## Calculated lattice parameter c, density and mean nearest-neighbour distance for crystals of the WC type that contain silver

8 crystals of the WC type that contain silver were calculated with PET-OMat-S in UPET 0.3.1. The table gives their lattice parameter c, density and mean nearest-neighbour distance.

| crystal | c (Å) | density (g/cm³) | mean nearest-neighbour distance (Å) |
|---|---|---|---|
| AgPt | 4.79 | 15.3 | 2.81 |
| AgRu | 4.81 | 11.1 | 2.74 |
| AlAg | 4.44 | 6.7 | 2.80 |
| NiAg | 4.44 | 9.7 | 2.72 |
| AgIr | 4.86 | 15.6 | 2.75 |
| InAg | 4.61 | 8.6 | 2.98 |
| CoAg | 4.58 | 9.5 | 2.71 |
| AgAu | 4.78 | 14.2 | 2.93 |

Where the lattice parameter c is larger, the density is usually higher too. The trend breaks for InAg and NiAg. Although the lattice parameter c of InAg is larger, at 4.61 Å against 4.44 Å, its density of 8.6 g/cm³ is lower than the 9.7 g/cm³ of NiAg. The density ranges from 6.7 g/cm³ for AlAg to 15.6 g/cm³ for AgIr.